For 6 films that contain tellurium we compute the ionisation energy, minimum direct gap and electron affinity with PBEsol, using SIESTA, and collect the results in the table below. The geometries rest on LDA, with which we relax each crystal before the calculations reported here.

| crystal | crystal structure | film | ionisation energy (eV) | minimum direct gap (eV) | electron affinity (eV) |
|---|---|---|---|---|---|
| CdHgTeSe(11-20) | P3m1 | 6.6 Å | 5.4 | 1.6 | 3.8 |
| Zn5TeSe4(11-20) | R3m | 6.0 Å | 5.6 | 2.1 | 3.7 |
| CdTe(110) | zinc blende | 9.1 Å | 5.2 | 1.7 | 3.6 |
| Sc2GeTe3Se(010) | Imm2 | 8.6 Å | 4.3 | 0.7 | 4.1 |
| CdPbTe2(11-20) | R-3m | 8.7 Å | 4.7 | 0.9 | 4.2 |
| GaAuTe2(11-20) | P3m1 | 8.8 Å | 4.9 | 1.0 | 4.1 |

- Crystals with a higher ionisation energy mostly have a larger minimum direct gap as well.
- One exception concerns CdHgTeSe(11-20) and CdTe(110): CdHgTeSe(11-20) has the higher ionisation energy, 5.4 eV compared with 5.2 eV, but its minimum direct gap, 1.6 eV, is smaller than the 1.7 eV of CdTe(110).
- Among these crystals, Zn5TeSe4(11-20) has the highest ionisation energy, 5.6 eV, and Sc2GeTe3Se(010) the lowest, 4.3 eV.